Calculations with PBEsol in Elk 10.4.9 supply the minimum direct gap and effective electron mass of 6 crystals of space group P-3m1, which the following table sets side by side. We take the structures as relaxed with r2SCAN and do not relax them again. The formula alone fixes the mean atomic mass, so this column is not a computed result.

| crystal | minimum direct gap (eV) | electron mass (mₑ) | mean atomic mass (u) |
|---|---|---|---|
| KAgCl2 | 2.572 | 0.375 | 54 |
| KAgI2 | 2.207 | 0.241 | 100 |
| CaMg2N2 | 2.135 | 0.217 | 23 |
| SrMg2N2 | 1.799 | 0.194 | 33 |
| Mg2ZnN2 | 0.875 | 0.118 | 28 |
| Mg2CdN2 | 0.825 | 0.099 | 38 |

No crystal here has an effective electron mass above that of KAgCl2, 0.375 mₑ, and none falls below that of Mg2CdN2, 0.099 mₑ. Sorting by minimum direct gap and sorting by effective electron mass give one and the same order here.